# Calculated change in volume per atom and distance to the site's neighbours for point defects in crystals that contain potassium

The table lists the change in volume per atom and distance to the site's neighbours of 12 point defects in crystals that contain potassium, calculated with PBEsol in VASP.

```
crystal    crystal structure                                                                defect  change in volume (%)  mean distance to neighbours (Å)
K2PtCl6                Fm-3m                                            Sr-doped, cell of 36 atoms                 −2.64                           3.2763
K2PdCl4               P4/mmm  Ba-doped, +0.75% biaxial strain in the (001) plane, cell of 28 atoms                 −0.58                           3.1330
KMo3Te3               P6_3/m                                                               16.7% W                  0.23                           2.7604
KMgSb                 P6_3mc                                            Ge-doped, cell of 24 atoms                 −1.23                           2.6635
KNaAl2Ge2               P4mm                                                                25% Si                 −0.49                           2.5638
K3SbTe4                I-43m                                             P-doped, cell of 32 atoms                 −1.56                           2.4350
K5NaSb2O8                 P2                                                               12.5% N                  2.20                           2.1982
K2ZrWO6               P4/mmm                                            Sb-doped, cell of 40 atoms                 −1.87                           2.0012
K3Na3B2S6                P-1                                            Se-doped, cell of 28 atoms                  2.17                           1.9973
KLaTi2O6              P4/mmm                                                               4.17% N                  0.57                           1.9231
KNaVF6                 F-43m                                            Ta-doped, cell of 36 atoms                  3.38                           1.9053
K2CaC2O6                R-3m                                                              12.5% Al                  3.43                           1.6881
```

Of all entries, K2CaC2O6 with 12.5% Al has the largest change in volume per atom (3.43 %) and Sr-doped K2PtCl6 the smallest change in volume per atom (−2.64 %). The change in volume per atom and the distance to the site's neighbours tend to move in opposite directions: a larger change in volume per atom usually comes with a smaller distance to the site's neighbours. KMo3Te3 with 16.7% W and Sb-doped K2ZrWO6 run counter to this tendency. The change in volume per atom of KMo3Te3 with 16.7% W (0.23 %) exceeds that of Sb-doped K2ZrWO6 (−1.87 %), whereas the distance to the site's neighbours of KMo3Te3 with 16.7% W (2.7604 Å) is larger than that of Sb-doped K2ZrWO6 (2.0012 Å).